The table lists density of states near the Fermi level and work function for 16 films with (001) faces that contain silicon. All values were calculated with PBEsol in VASP 6.6.1.

```
crystal,crystal structure,film,DOS within 0.2 eV of the Fermi level (states/eV per atom),work function (eV)
CoRuSi2(001),P2_1,4.6 Å,0.728,4.66
NbWSi(001),–,"10 Å, Si at the surface",0.667,4.62
Ta2VSi6(001),C222,13.0 Å,0.686,4.05
Co2PtRuSi4(001),–,"9 Å, Pt at the surface",0.656,4.87
Ni3PdSi4(001),–,"9 Å, Pd at the surface",0.314,4.74
MoSi(001),P2_13,9.7 Å,0.713,4.18
TiNiSi2(001),Pmmn,9.7 Å,0.668,3.65
TiMoSi(001),–,"7 Å, Mo at the surface",0.744,4.78
TiCuSi(001),–,"9 Å, Si at the surface",0.717,3.48
HfMoSi(001),Pnma,16.3 Å,0.506,4.34
NiSi(001),–,"14 Å, Ni at the surface",0.398,4.49
MoSiAs(001),–,"8 Å, As at the surface",0.695,4.75
Ti2SiGe3(001),P2/c,4.3 Å,0.731,3.95
ZrSi2(001),Cmcm,11.0 Å,0.285,4.30
Ni3IrSi4(001),–,"11 Å, Ir at the surface",0.374,4.74
NbWMoSi6(001),–,"10 Å, Nb at the surface",0.448,4.76
```

No clear link between density of states near the Fermi level and work function appears here. Of the crystals listed, 4 contain nickel. On average their density of states near the Fermi level is 0.439 states/eV per atom, against 0.631 states/eV per atom for the rest. Co2PtRuSi4(001) and TiNiSi2(001) have nearly the same density of states near the Fermi level, 0.656 states/eV per atom and 0.668 states/eV per atom. Their work function differs clearly: 4.87 eV against 3.65 eV. Density of states near the Fermi level spans from 0.285 states/eV per atom for ZrSi2(001) to 0.744 states/eV per atom for TiMoSi(001). So TiMoSi(001) has the highest density of states near the Fermi level and ZrSi2(001) the lowest density of states near the Fermi level.